For each of 11 films with (110) faces, the table shows the minimum direct gap, mean nearest-neighbour distance and electron affinity. These are calculated values (PBEsol, VASP 6.6.1).

```
crystal         crystal structure                    film  minimum direct gap (eV)  mean nearest-neighbour distance (Å)  electron affinity (eV)
ZnO(110)              zinc blende                  11.3 Å                    1.044                                 1.93                   4.975
ZrHfO4(110)                I4_1/a                   3.6 Å                    3.715                                 1.98                   2.489
Sc3Al2N5(110)              I4/mmm                   6.5 Å                    0.939                                 2.06                   2.716
Sc3AlInN5(110)               I4mm                   6.7 Å                    0.959                                 2.11                   2.939
CuInS2(110)                 I-42d                   7.8 Å                    0.741                                 2.28                   4.400
AlAs(110)             zinc blende                   4.0 Å                    2.065                                 2.40                   3.806
LiCl(110)               rock salt                  10.7 Å                    5.183                                 2.41                   1.521
HfSnS4(110)                     –   8 Å, S at the surface                    0.904                                 2.44                   5.285
In5Sb3P2(110)                   –  12 Å, P at the surface                    0.312                                 2.68                   4.433
CaBrCl(110)                  P2/m                  14.2 Å                    4.526                                 2.72                   2.419
TlBr(110)               rock salt                   9.3 Å                    2.690                                 3.09                   2.759
```

Knowing the mean nearest-neighbour distance of a crystal in this table says little about its electron affinity. The mean nearest-neighbour distance is largest for TlBr(110) (3.09 Å) and smallest for ZnO(110) (1.93 Å).